CP2K calculations with rev-vdW-DF2 supplied the mean nearest-neighbour distance and density of the 19 crystals of space group Immm tabulated below. Only the formula is needed for the mean atomic mass, which is therefore not a result of the calculations.

| crystal | mean atomic mass (u) | mean nearest-neighbour distance (Å) | density (g/cm³) |
|---|---|---|---|
| VW2Si6 | 65 | 2.58 | 8.1 |
| Sr2PdO3 | 55 | 2.18 | 6.0 |
| Cd3Se2S | 88 | 2.79 | 6.5 |
| Na2PtO2 | 55 | 2.17 | 6.6 |
| TaPd2 | 131 | 2.78 | 13.9 |
| YIn2N3 | 60 | 2.35 | 7.3 |
| Hf3PbO8 | 73 | 2.08 | 9.4 |
| YSc2N3 | 37 | 2.27 | 4.9 |
| Li2NiO2 | 21 | 1.92 | 3.7 |
| Li2PtO2 | 48 | 1.97 | 7.4 |
| TaNb2C3 | 67 | 2.23 | 9.9 |
| Ti2NbN3 | 38 | 2.12 | 6.4 |
| Hf2TaC3 | 96 | 2.27 | 13.4 |
| ZrHf4N5 | 88 | 2.25 | 12.5 |
| ZrTi2N3 | 38 | 2.14 | 6.0 |
| Zn3Se2S | 64 | 2.60 | 5.8 |
| ZrHf4C5 | 87 | 2.32 | 11.5 |
| VPt2 | 147 | 2.70 | 16.8 |
| YGa2N3 | 45 | 2.15 | 6.5 |

In most cases, a crystal whose mean atomic mass is higher also has a larger mean nearest-neighbour distance. Against the trend, Hf3PbO8 combines a higher mean atomic mass than YSc2N3 (73 u versus 37 u) with a smaller mean nearest-neighbour distance (2.08 Å versus 2.27 Å). Between Li2NiO2, at 1.92 Å, and Cd3Se2S, at 2.79 Å, lie all other mean nearest-neighbour distances of the table.